**Density and volume per atom of crystals of space group Immm from calculation**

This table holds calculated values, not measured ones: the density and volume per atom of 13 crystals of space group Immm, obtained with PET-MAD-S 1.6 in UPET 0.3.1. The mean atomic mass is given by the formula and does not depend on the calculations.

| crystal | density (g/cm³) | volume per atom (Å³) | mean atomic mass (u) |
|---|---|---|---|
| SiGeSn2O8 | 6.3 | 10.3 | 39 |
| Ag2PdO2 | 8.6 | 13.7 | 71 |
| K3Na2Cl5 | 2.1 | 27.4 | 34 |
| MgPb2SeS2 | 6.6 | 24.6 | 97 |
| AlW2N3 | 12.8 | 9.5 | 73 |
| Sc4AlN5 | 4.3 | 10.7 | 28 |
| Zn3Se2S | 6.0 | 17.9 | 64 |
| V3B4 | 5.5 | 8.4 | 28 |
| GeSn3O8 | 6.8 | 11.4 | 46 |
| ZrHf2C3 | 10.5 | 12.7 | 81 |
| Ta3Nb2Si5 | 8.6 | 16.7 | 87 |
| Y2In3N5 | 7.3 | 13.4 | 59 |
| ZrNbGe2 | 7.6 | 18.0 | 82 |

A higher density usually goes with a higher mean atomic mass here. Compare Ag2PdO2 with MgPb2SeS2. Although Ag2PdO2 has the higher density, 8.6 g/cm³ against 6.6 g/cm³, its mean atomic mass of 71 u is lower than that of MgPb2SeS2, 97 u. I find MgPb2SeS2 less dense than Ag2PdO2 even though its atoms are heavier. Each atom occupies 24.6 Å³, against 13.7 Å³ in Ag2PdO2, and this outweighs the extra mass. The highest density in the table belongs to AlW2N3, at 12.8 g/cm³, and the lowest to K3Na2Cl5, at 2.1 g/cm³.